## Calculated band gaps for crystals of space group Pm

For 8 crystals of space group Pm, the band gaps were calculated with r2SCAN+rVV10 in VASP 6.6.1, and the results are collected below. Before these calculations, the structures were relaxed with rev-vdW-DF2, which is not the method used for the values themselves. The mean atomic mass listed here follows from the formula and is not an outcome of the calculations.

| crystal | mean atomic mass (u) | band gap (eV) |
|---|---|---|
| Sn2Sb4Te5S3 | 104 | 0.00 |
| VInP2Cl2 | 50 | 0.53 |
| Ge3SnS4 | 58 | 1.10 |
| GeSnSb4Te5S3 | 101 | 0.00 |
| HfPtTe2S2 | 115 | 0.00 |
| WMoO6 | 47 | 1.64 |
| ZrPtSe3S | 93 | 0.28 |
| MgCdSn2O4 | 55 | 0.80 |

The mean atomic mass and the band gap largely run against each other: a higher mean atomic mass usually comes with a smaller band gap. One exception is Ge3SnS4, which has a higher mean atomic mass than VInP2Cl2 (58 u against 50 u) but a larger band gap (1.10 eV against 0.53 eV). Averaged over the 3 crystals that contain tellurium, the band gap comes to 0.00 eV. For the remaining crystals the mean is 0.87 eV. These results say nothing about whether every crystal listed can be synthesised, and some are known only as computed structures.